**Calculated volume per atom and density of states near the Fermi level of crystals of three elements**

Below are the volume per atom and density of states near the Fermi level of 16 crystals of three elements, as calculated using r2SCAN in the unnamed code.

| crystal | structure | volume per atom (Å³) | DOS within 0.2 eV of the Fermi level (states/eV per atom) |
|---|---|---|---|
| Ni2CuIr3 | P3m1 | 12.9 | 0.860 |
| TiVC | R3m | 12.0 | 0.828 |
| TiAl3Ni2 | P4/mmm | 13.1 | 0.520 |
| TiPdSi | P-62m | 14.8 | 0.515 |
| ThIr2Si2 | P4/nmm | 17.3 | 0.468 |
| NbSi2C3 | P3m1 | 11.7 | 0.453 |
| Zr3TiN4 | P4/mmm | 11.5 | 0.363 |
| Ga2Si3Ge | F222 | 16.8 | 0.342 |
| Pd4Si3Ge | R3 | 14.6 | 0.268 |
| AgWO3 | cubic perovskite | 11.8 | 0.223 |
| NbSiAs | P4/nmm | 16.2 | 0.184 |
| Cu2GeTe3 | Imm2 | 26.8 | 0.155 |
| Zn3SiS | P3m1 | 18.8 | 0.145 |
| CrWSi4 | C2/m | 12.6 | 0.086 |
| CoPtH6 | R-3 | 7.1 | 0.072 |
| SiGe3Sn2 | P3m1 | 26.2 | 0.033 |

For density of states near the Fermi level, the extremes are Ni2CuIr3 at 0.860 states/eV per atom and SiGe3Sn2 at 0.033 states/eV per atom, the former being the highest and the latter the lowest in the table. Comparing density of states near the Fermi level with volume per atom across the table shows no obvious pattern.